**Selected films with (110) faces that contain nitrogen and their calculated electron affinity, surface energy, ionisation energy and minimum direct gap**

This table gives calculated values of the electron affinity, surface energy, ionisation energy and minimum direct gap for 12 films with (110) faces that contain nitrogen. The calculations used PBE and were carried out in CP2K.

```
crystal       crystal structure    film  electron affinity (eV)  surface energy (J/m²)  ionisation energy (eV)  minimum direct gap (eV)
BN(110)             zinc blende  11.5 Å                     4.3                   2.85                   6.766                     2.95
Al3PN2(110)              Cmc2_1   5.0 Å                     4.0                   1.21                   6.011                     2.12
LaNO4(110)             I4_1/amd  10.0 Å                     2.9                   0.48                   5.941                     3.03
InN(110)            zinc blende   7.1 Å                     4.7                   1.26                   5.280                     0.69
LiZnN(110)         half-Heusler   5.2 Å                     3.5                   1.05                   4.151                     0.68
NbNO(110)                I4_1md   4.2 Å                     4.5                   1.51                   5.520                     1.07
Sc2InN3(110)             I4/mmm   9.2 Å                     3.0                   0.93                   4.107                     1.10
YScN2(110)               P4/mmm   7.1 Å                     3.0                   0.95                   3.131                     0.17
MgSiN2(110)               I-42d   8.2 Å                     2.9                   2.10                   5.386                     2.62
MgHfN2(110)               I-42d   6.9 Å                     2.6                   1.85                   3.727                     1.15
ScN(110)              rock salt   9.6 Å                     2.9                   2.62                   3.435                     0.81
ScAlN2(110)              P4/mmm   6.5 Å                     2.5                   1.05                   3.701                     1.24
```

The surface energy ranges from 0.48 J/m² for LaNO4(110) to 2.85 J/m² for BN(110). The ionisation energy does not follow the surface energy in any recognizable way across the crystals listed.